Calculations with r2SCAN+D3(BJ) in GPAW 26.7.0 gave the band gaps shown here for 14 crystals that contain magnesium. The mean atomic mass derives from the composition alone and was not part of the calculations.

```json
[
  {"crystal": "MgO", "structure": "zinc blende", "mean atomic mass (u)": 20.2, "band gap (eV)": 4.40},
  {"crystal": "MgSnO3", "structure": "P4mm", "mean atomic mass (u)": 38.2, "band gap (eV)": 1.98},
  {"crystal": "MgAu2F12", "structure": "P-4m2", "mean atomic mass (u)": 43.1, "band gap (eV)": 1.82},
  {"crystal": "MgSnO2", "structure": "P4/nmm", "mean atomic mass (u)": 43.8, "band gap (eV)": 1.74},
  {"crystal": "Mg2SO4", "structure": "P2/c", "mean atomic mass (u)": 20.7, "band gap (eV)": 0.99},
  {"crystal": "MgIn2S4", "structure": "P6_3mc", "mean atomic mass (u)": 54.6, "band gap (eV)": 0.95},
  {"crystal": "MgCu2F12", "structure": "P-4m2", "mean atomic mass (u)": 25.3, "band gap (eV)": 0.54},
  {"crystal": "Mg2CdSn5O8", "structure": "Pm", "mean atomic mass (u)": 55.2, "band gap (eV)": 0.27},
  {"crystal": "MgSnTeSe", "structure": "P-6m2", "mean atomic mass (u)": 87.4, "band gap (eV)": 0.00},
  {"crystal": "MgAg", "structure": "CsCl type", "mean atomic mass (u)": 66.1, "band gap (eV)": 0.00},
  {"crystal": "MgAu", "structure": "CsCl type", "mean atomic mass (u)": 110.6, "band gap (eV)": 0.00},
  {"crystal": "MgSiSb2", "structure": "P3m1", "mean atomic mass (u)": 74.0, "band gap (eV)": 0.00},
  {"crystal": "MgSe2", "structure": "P6_3/mmc", "mean atomic mass (u)": 60.7, "band gap (eV)": 0.00},
  {"crystal": "Mg2SbTe2", "structure": "P6_3/mmc", "mean atomic mass (u)": 85.1, "band gap (eV)": 0.00}
]
```

A larger band gap mostly goes with a lower mean atomic mass in this set. Against the trend, MgSnO2, although its band gap (1.74 eV) is larger than that of MgCu2F12 (0.54 eV), has a mean atomic mass of 43.8 u, which is higher than the 25.3 u of MgCu2F12. The 5 crystals that contain oxygen have a mean band gap of 1.88 eV, the remaining ones a mean of 0.37 eV.